Films with (010) faces: calculated electron affinity, ionisation energy and band gap

We calculated the electron affinity, ionisation energy and band gap of 18 films with (010) faces with PBE in VASP, and the table collects the results.

| crystal | crystal structure | film | electron affinity (eV) | ionisation energy (eV) | band gap (eV) |
|---|---|---|---|---|---|
| TiGeO4(010) | Cmmm | 13.0 Å | 6.4 | 7.746 | 1.4 |
| Al3BP4(010) | Cm | 5.6 Å | 4.8 | 5.520 | 0.7 |
| Li2TaNbO6(010) | Amm2 | 10.0 Å | 4.5 | 7.511 | 3.0 |
| ZnCd3Se2S2(010) | Cm | 10.4 Å | 4.3 | 5.783 | 1.5 |
| Al2InAsP2(010) | – | 12 Å, As at the surface | 4.3 | 5.298 | 1.0 |
| AlGaSe3(010) | Cc | 10.3 Å | 4.2 | 5.956 | 1.7 |
| MgZnF4(010) | Cmmm | 13.5 Å | 4.2 | 8.128 | 3.9 |
| BaAg2SnSe4(010) | I222 | 7.7 Å | 4.1 | 5.638 | 1.5 |
| TaNbO5(010) | Cm | 9.6 Å | 4.1 | 6.206 | 2.1 |
| Sb4Te3S3(010) | C2/m | 8.2 Å | 3.9 | 5.152 | 1.3 |
| Sn2Sb2Se5(010) | Cm | 11.8 Å | 3.8 | 4.728 | 0.9 |
| In2Te2S(010) | Cm | 4.3 Å | 3.8 | 5.392 | 1.6 |
| GaAlN2(010) | Pmc2_1 | 16.5 Å | 3.6 | 5.746 | 2.2 |
| SiGeSn(010) | Cm | 8.4 Å, H-capped | 3.5 | 4.656 | 1.1 |
| ScAlGaN3(010) | C2/c | 4.6 Å | 3.2 | 4.062 | 0.9 |
| BaAl2Si2(010) | Pnma | 4.3 Å | 3.2 | 3.646 | 0.4 |
| YSc2N3(010) | Immm | 7.0 Å | 3.1 | 3.327 | 0.2 |
| Sc2GaN3(010) | Immm | 6.8 Å | 3.1 | 4.068 | 1.0 |

The 3 crystals that contain oxygen have a mean electron affinity of 5.0 eV, the others one of 3.8 eV. A higher ionisation energy tends to go with a larger electron affinity in this table. The tendency does not hold for TaNbO5(010) and Al3BP4(010). Although TaNbO5(010) has the higher ionisation energy, 6.206 eV compared with 5.520 eV, its electron affinity of 4.1 eV is smaller than the 4.8 eV of Al3BP4(010). GaAlN2(010) and Al2InAsP2(010) also do not follow the rule. Judged by ionisation energy, GaAlN2(010) ranks above Al2InAsP2(010) (5.746 eV against 5.298 eV), whereas its electron affinity is smaller than that of Al2InAsP2(010), at 3.6 eV compared with 4.3 eV.